**Elastic constant C11 and Poisson's ratio of crystals of three elements**

The table lists the elastic constant C11 and Poisson's ratio of 14 crystals of three elements. All values were calculated with rVV10 in the unnamed code.

| crystal | C11 (GPa) | Poisson's ratio |
|---|---|---|
| TaNbS4 (P-6m2) | 179 | 0.2560 |
| ZrNb3S8 (P-3m1) | 149 | 0.2301 |
| ZrPt3S8 (P-3m1) | 135 | 0.2711 |
| ScSiSe3 (P-31m) | 98 | 0.2602 |
| Ge4SeS3 (R3m) | 92 | 0.2631 |
| Sc2TeSe2 (R3m) | 88 | 0.2578 |
| ZrTeSe (P-3m1) | 85 | 0.2403 |
| ZnCoSe2 (P-4m2) | 66 | 0.2778 |
| InGeTe3 (R-3) | 64 | 0.2986 |
| GeBiTe3 (P-31m) | 57 | 0.2892 |
| HgGeS (P3m1) | 50 | 0.3909 |
| HgGe2Br6 (P-3m1) | 42 | 0.3259 |
| Ge3I5Br (P3m1) | 40 | 0.2938 |
| TeCO (R3m) | 13 | 0.2654 |

Where the elastic constant C11 is higher, the Poisson's ratio is usually lower. InGeTe3 and TeCO form an exception. InGeTe3 has the higher elastic constant C11 of the two, with 64 GPa against 13 GPa. Its Poisson's ratio, however, is higher, with 0.2986 against 0.2654.